Minimum direct gap and volume per atom in a set of crystals that contain gallium

CP2K was used with optB88-vdW for all entries. The table holds minimum direct gap and volume per atom. It covers 16 crystals that contain gallium.

| crystal | structure | minimum direct gap (eV) | volume per atom (Å³) |
|---|---|---|---|
| GaAlN2 | R-3m | 2.465 | 9.13 |
| GaAlN2 | P4/mmm | 1.869 | 9.17 |
| AlGaO3 | R3c | 3.655 | 9.36 |
| Al2GaN3 | I-4m2 | 3.138 | 11.02 |
| GaAlN2 | R3m | 2.531 | 11.25 |
| LuGaN2 | R-3m | 1.538 | 11.69 |
| Sc2GaIn3N6 | Cm | 1.135 | 12.18 |
| GaAgO2 | R-3m | 1.602 | 12.57 |
| YGaN2 | P-4m2 | 1.624 | 15.04 |
| Al2GaP3 | I-4m2 | 1.899 | 20.87 |
| Al3GaAs2P2 | P3m1 | 1.237 | 22.24 |
| AgGaS2 | I-42d | 0.805 | 22.30 |
| AlGa2As2P | I-4m2 | 0.932 | 22.87 |
| GaAlAs2 | I-42d | 0.890 | 23.83 |
| AlGaSbP | Pmm2 | 0.332 | 25.30 |
| GaInSe2 | P-3m1 | 0.169 | 28.37 |

The minimum direct gap tends to go against the volume per atom. Crystals whose volume per atom is larger mostly have a minimum direct gap that is smaller. An exception is Al2GaP3 compared with LuGaN2. Its volume per atom is larger: 20.87 Å³ versus 11.69 Å³. Its minimum direct gap is larger: 1.899 eV versus 1.538 eV. AlGaO3 has the largest minimum direct gap in the table, at 3.655 eV. GaInSe2 has the smallest, at 0.169 eV.